# Calculated Fermi velocity and density of states near the Fermi level of crystals that contain indium

This table collects calculated Fermi velocity and density of states near the Fermi level for 10 crystals that contain indium, obtained with LDA (VWN) as implemented in FLEUR MaX-R8.1. Geometries come from an earlier relaxation with r2SCAN. The mean atomic mass is not a result of the calculations but follows directly from the formula.

| crystal | structure | mean Fermi velocity (×10⁵ m/s) | mean atomic mass (u) | DOS within 0.2 eV of the Fermi level (states/eV per atom) |
|---|---|---|---|---|
| In2Au | antifluorite | 11.49 | 142.2 | 0.34 |
| GaInSb2 | P4/mmm | 8.75 | 107.0 | 0.58 |
| InNiSb | half-Heusler | 7.51 | 98.4 | 0.38 |
| InCuPt2 | P4/mmm | 6.14 | 142.1 | 0.27 |
| InNiAu2 | I-4m2 | 6.62 | 141.9 | 0.49 |
| In2TeS | R-3m | 7.07 | 97.3 | 0.50 |
| InHg | R-3m | 12.28 | 157.7 | 0.43 |
| LiInSn | half-Heusler | 11.24 | 80.2 | 0.44 |
| InNiBi | half-Heusler | 7.64 | 127.5 | 0.44 |
| InAg | C2/m | 12.07 | 111.3 | 0.31 |

Of all entries, InHg has the highest Fermi velocity (12.28 ×10⁵ m/s) and InCuPt2 the lowest (6.14 ×10⁵ m/s). Sorting the entries by mean atomic mass gives no recognizable pattern in the Fermi velocity. A mean Fermi velocity of 7.26 ×10⁵ m/s holds for the 3 crystals that contain nickel, against 9.86 ×10⁵ m/s for all others. A close match in mean atomic mass does not mean a close match in Fermi velocity: In2Au and InCuPt2 have 142.2 u and 142.1 u, but 11.49 ×10⁵ m/s and 6.14 ×10⁵ m/s.